## A table of basal-plane Drude plasma energy, basal-plane product of resistivity and mean free path and basal-plane phonon-limited resistivity at 300 K for crystals of space group P4mm

Here are the basal-plane Drude plasma energy, basal-plane product of resistivity and mean free path and basal-plane phonon-limited resistivity at 300 K I calculated for 8 crystals of space group P4mm, using r2SCAN as implemented in the unnamed plane-wave code. I included the mean atomic mass, though it comes from the formula alone and not from the calculations.

\begin{tabular}{lrrrr}
\hline
crystal & mean atomic mass (u) & basal-plane Drude plasma energy (eV) & basal-plane product of resistivity and mean free path (×10⁻¹⁶ Ω m²) & basal-plane phonon-limited resistivity at 300 K (μΩ cm) \\
\hline
NiRuSi2 & 54 & 2.92 & 22.76 & 55 \\
TaAl3Ru2 & 77 & 3.26 & 18.18 & 40 \\
TaAlCoPt & 115 & 4.77 & 12.15 & 16 \\
Al3NiIrRu & 72 & 4.95 & 12.77 & 7 \\
Al3NiPtRu & 73 & 6.05 & 10.11 & 10 \\
TiWGe2 & 94 & 6.05 & 9.10 & 14 \\
TiTaMo2 & 105 & 6.73 & 5.75 & 16 \\
TiTaW2 & 149 & 6.86 & 5.40 & 18 \\
\hline
\end{tabular}

The basal-plane product of resistivity and mean free path ranges from 5.40 ×10⁻¹⁶ Ω m² for TiTaW2 up to 22.76 ×10⁻¹⁶ Ω m² for NiRuSi2. The basal-plane product of resistivity and mean free path tends to move opposite to the basal-plane Drude plasma energy, in the sense that crystals whose basal-plane Drude plasma energy is higher mostly have a smaller basal-plane product of resistivity and mean free path. Al3NiIrRu and TaAlCoPt go against the trend. With a basal-plane Drude plasma energy of 4.95 eV, Al3NiIrRu lies above TaAlCoPt at 4.77 eV, while its basal-plane product of resistivity and mean free path is larger, at 12.77 ×10⁻¹⁶ Ω m² against 12.15 ×10⁻¹⁶ Ω m².